### Results for crystals of space group I4/mcm: volume per atom and density

This table lists the volume per atom and density of 7 crystals of space group I4/mcm, as calculated with revTPSS in VASP. The column for mean atomic mass is derived from the formula alone.

```
crystal  mean atomic mass (u)  volume per atom (Å³)  density (g/cm³)
InTlSe2                 119.3                  27.7              7.1
GaTlSe2                 108.0                  25.8              6.9
Zr2Rh                    95.1                  19.4              8.1
Hf2Rh                   153.3                  18.9             13.5
Ti2Rh                    66.2                  16.0              6.9
MnGe2                    66.7                  14.2              7.8
SrTiO3                   36.7                  12.1              5.0
```

With 13.5 g/cm³, Hf2Rh has the highest density listed, while SrTiO3 has the lowest at 5.0 g/cm³. Density and mean atomic mass tend to rise together here: a higher mean atomic mass mostly comes with a higher density. InTlSe2 and Zr2Rh go against this tendency. The mean atomic mass of InTlSe2 is higher (119.3 u against 95.1 u), but its density is lower (7.1 g/cm³ against 8.1 g/cm³). InTlSe2 has heavier atoms than Zr2Rh, yet it is less dense. The reason is the volume per atom, 27.7 Å³ for InTlSe2 against 19.4 Å³ for Zr2Rh, since density equals mean atomic mass over volume per atom. Down the group, with all else equal, the density rises step by step: Ti2Rh 6.9 g/cm³, Zr2Rh 8.1 g/cm³, Hf2Rh 13.5 g/cm³. Density averages 9.5 g/cm³ among the 3 crystals that contain rhodium and 6.7 g/cm³ among the others.